## The shear modulus, density and transverse speed of sound of crystals that contain magnesium

For 11 crystals that contain magnesium we compute the shear modulus, density and transverse speed of sound with AM05, using VASP 6.6.1, and collect the results in the table below.

```
crystal,structure,shear modulus (GPa),density (g/cm³),transverse speed of sound (km/s)
Li2MgHg,P4/mmm,19.9,5.338,1.931
Mg2Pb,antifluorite,20.0,5.228,1.954
SrMgTe2,P4/mmm,23.0,4.764,2.196
SrMgO2,P4/mmm,72.5,4.281,4.116
Mg2AlCuSe4,I-42m,20.4,3.962,2.267
Mg2Sn,antifluorite,26.7,3.582,2.729
SrMgS2,P4/mmm,38.1,3.191,3.457
Mg2Ge,antifluorite,43.4,3.104,3.740
Mg2SeS,P-4m2,17.3,2.704,2.528
MgS,rock salt,54.4,2.685,4.500
Mg2Si,antifluorite,46.7,2.011,4.820
```

As a rule, though not without exception, the crystals with the higher transverse speed of sound also show the higher shear modulus. Mg2SeS and Mg2Pb depart from the trend. With a transverse speed of sound of 2.528 km/s, Mg2SeS exceeds Mg2Pb (1.954 km/s), yet the shear modulus of Mg2SeS, 17.3 GPa, is lower than that of Mg2Pb, 20.0 GPa. We see a steady fall in the shear modulus when a single element moves down its group: Mg2Si 46.7 GPa, Mg2Ge 43.4 GPa, Mg2Sn 26.7 GPa, Mg2Pb 20.0 GPa.